Films that contain phosphorus compared by surface energy and mean nearest-neighbour distance

Using VASP with PBEsol, we computed the surface energy and mean nearest-neighbour distance of 9 films that contain phosphorus. The table summarizes the results.

| crystal | crystal structure | film | surface energy (J/m²) | mean nearest-neighbour distance (Å) |
|---|---|---|---|---|
| TaP(110) | I4_1md | 4.7 Å | 2.33 | 2.48 |
| Al4PN3(11-20) | P3m1 | 4.9 Å | 1.34 | 1.90 |
| NiP(010) | Pbca | 6.9 Å | 1.06 | 2.19 |
| Al3P2N(11-20) | P3m1 | 5.4 Å | 0.80 | 2.09 |
| AlGa2P2N(11-20) | P3m1 | 5.5 Å | 0.79 | 2.12 |
| Cd2P3I(001) | C2/c | 11.1 Å | 0.73 | 2.46 |
| ZnGeAsP(11-20) | R3m | 7.8 Å | 0.70 | 2.31 |
| Ga3AsPN(010) | Cm | 3.7 Å | 0.57 | 2.02 |
| WP(10-10) | wurtzite | 7.8 Å | 0.03 | 2.35 |

Within this set, surface energy and mean nearest-neighbour distance appear unrelated.